Below are calculated values for 13 crystals of space group Pm. The table gives the mean nearest-neighbour distance, density and formation energy, computed with SevenNet-0+D3(BJ) in SevenNet. Unlike the other columns, the mean atomic mass was not calculated. It is taken from the formula.

```
crystal        mean atomic mass (u)  mean nearest-neighbour distance (Å)  density (g/cm³)  formation energy (eV/atom)
Sb4Te3Se3                     110.7                                2.890              6.4                       −0.21
InSb3Te5Se                    119.7                                2.962              6.6                       −0.22
Bi3SbTe6                      151.4                                3.065              7.6                       −0.23
CdHg5Se5S                     128.5                                2.609              7.4                       −0.25
MgHg3Se4                      117.7                                2.624              6.8                       −0.42
In4CuAg3S8                     68.9                                2.403              4.9                       −0.45
Al8As3P5                       37.2                                2.375              2.9                       −0.53
Bi4S4I3Cl                     115.0                                2.800              6.6                       −0.70
Al4GaInN6                      31.4                                1.914              4.6                       −1.08
Sb2AsPO8                       39.8                                1.700              4.6                       −1.64
Hf2Ti2Br3N4Cl                  65.3                                2.223              5.7                       −1.75
K8SiSn3O12                     37.0                                2.157              3.7                       −1.90
Al4SnPbO8                      40.1                                1.835              4.7                       −2.56
```

Sb4Te3Se3 has the highest formation energy in the table, −0.21 eV/atom. Al4SnPbO8 has the lowest, −2.56 eV/atom. As a tendency, the mean nearest-neighbour distance is larger in crystals whose formation energy is higher. An exception to the trend: Sb4Te3Se3 has a higher formation energy than Bi3SbTe6 (−0.21 eV/atom against −0.23 eV/atom), but a smaller mean nearest-neighbour distance (2.890 Å against 3.065 Å). The 3 crystals that contain oxygen have a mean formation energy of −2.03 eV/atom. The others have a mean of −0.58 eV/atom.